Here we present outward shift of the neighbours and maximum shift of a host atom for 17 point defects in crystals that contain gallium, all calculated with r2SCAN in VASP.

\begin{tabular}{lrrrr}
\hline
crystal & crystal structure & defect & mean outward shift of neighbours (Å) & max. shift of a host atom (Å) \\
\hline
ZnAlGaO4 & Imma & Zn-on-Al antisite, cell of 28 atoms & 0.11 & 0.13 \\
AlGaIn4Sb6 & Pm & Sb-on-In antisite (site 4 of 4), cell of 24 atoms & 0.11 & 0.20 \\
Al4GaInAs6 & C222 & As vacancy (next to 2 Al, 1 Ga and 1 In), cell of 23 atoms & -0.15 & 0.96 \\
AlGaInSb3 & P3m1 & Sb vacancy (next to 3 Ga and 1 In), cell of 23 atoms & -0.28 & 1.19 \\
AlGa3AsP3 & P3m1 & Al-on-P antisite (next to 1 Al and 3 Ga), cell of 32 atoms & 0.12 & 0.17 \\
GaIn4As5 & R3m & As vacancy (site 4 of 5), cell of 29 atoms & -0.30 & 0.55 \\
Ga6As3P2N & Cm & P-on-As antisite (site 1 of 3), cell of 36 atoms & -0.06 & 0.06 \\
Al7GaSb4As4 & Cm & As vacancy (site 2 of 4), cell of 31 atoms & -0.12 & 0.48 \\
GaB2As3 & Imm2 & B vacancy, cell of 29 atoms & -0.03 & 0.16 \\
AlGa2As3 & P3m1 & Ga vacancy (site 1 of 4), cell of 35 atoms & -0.18 & 0.21 \\
AlGaInAs3 & P3m1 & As-on-In antisite, cell of 24 atoms & 0.02 & 0.15 \\
AlGa4Sb5 & Imm2 & Al-on-Ga antisite (site 2 of 2), cell of 30 atoms & 0.01 & 0.01 \\
Al2GaSbAs2 & P3m1 & As vacancy (next to 1 Al and 3 Ga), cell of 23 atoms & -0.34 & 0.95 \\
Ga5Sb2As3 & R3m & As vacancy (site 2 of 3), cell of 29 atoms & -0.26 & 0.41 \\
Ga2AsP & P-4m2 & Ga-on-As antisite, cell of 32 atoms & 0.02 & 0.05 \\
Al3GaBiAs3 & R3m & Al vacancy (next to 1 As and 3 Bi), cell of 31 atoms & -0.30 & 0.36 \\
Ga4InAs5 & R3m & As vacancy (site 3 of 5), cell of 29 atoms & -0.20 & 0.48 \\
\hline
\end{tabular}

The Al-on-P antisite in AlGa3AsP3 shows the largest outward shift of the neighbours in the table, at 0.12 Å, while the As vacancy in Al2GaSbAs2 shows the smallest, at −0.34 Å. The outward shift of the neighbours and the maximum shift of a host atom broadly move in opposite directions: where the outward shift of the neighbours is larger, the maximum shift of a host atom is mostly smaller. Compare the As vacancy in Al4GaInAs6 and the Al vacancy in Al3GaBiAs3: the outward shift of the neighbours is larger for the As vacancy in Al4GaInAs6 (−0.15 Å against −0.30 Å), while the maximum shift of a host atom of the As vacancy in Al4GaInAs6 is larger (0.96 Å against 0.36 Å). We see the same departure for the Sb-on-In antisite in AlGaIn4Sb6 compared with the P-on-As antisite in Ga6As3P2N. The outward shift of the neighbours is larger for the Sb-on-In antisite in AlGaIn4Sb6 (0.11 Å against −0.06 Å), yet the maximum shift of a host atom is larger for the Sb-on-In antisite in AlGaIn4Sb6 (0.20 Å against 0.06 Å). On average, the outward shift of the neighbours is 0.03 Å for the 3 crystals that contain phosphorus and −0.14 Å for the others.